Density and mean nearest-neighbour distance for crystals of three elements

The density and mean nearest-neighbour distance given here for 8 crystals of three elements come from PET-OMat-S calculations in UPET 0.3.1. Mean atomic masses follow from the formulas, not from the calculations.

| crystal | mean atomic mass (u) | density (g/cm³) | mean nearest-neighbour distance (Å) |
|---|---|---|---|
| MgCdTe2 (P-3m1) | 98 | 5.806 | 3.024 |
| ScTlS2 (R-3m) | 78 | 5.514 | 2.763 |
| ZrWN2 (R-3m) | 76 | 11.352 | 2.214 |
| ZrMo3N4 (Cmmm) | 54 | 8.554 | 2.167 |
| TiMoH (Amm2) | 48 | 6.836 | 1.937 |
| MoSiC2 (P3m1) | 37 | 5.309 | 1.931 |
| ScNbO4 (P2_1/c) | 34 | 4.946 | 2.020 |
| BeMoO4 (F-43m) | 28 | 2.338 | 1.650 |

Where the mean atomic mass is higher, the mean nearest-neighbour distance is mostly larger as well. The tendency fails for TiMoH compared with ScNbO4: mean atomic mass 48 u against 34 u, yet mean nearest-neighbour distance 1.937 Å against 2.020 Å, so its mean nearest-neighbour distance is smaller despite its higher mean atomic mass. The mean nearest-neighbour distance ranges from 1.650 Å for BeMoO4 to 3.024 Å for MgCdTe2.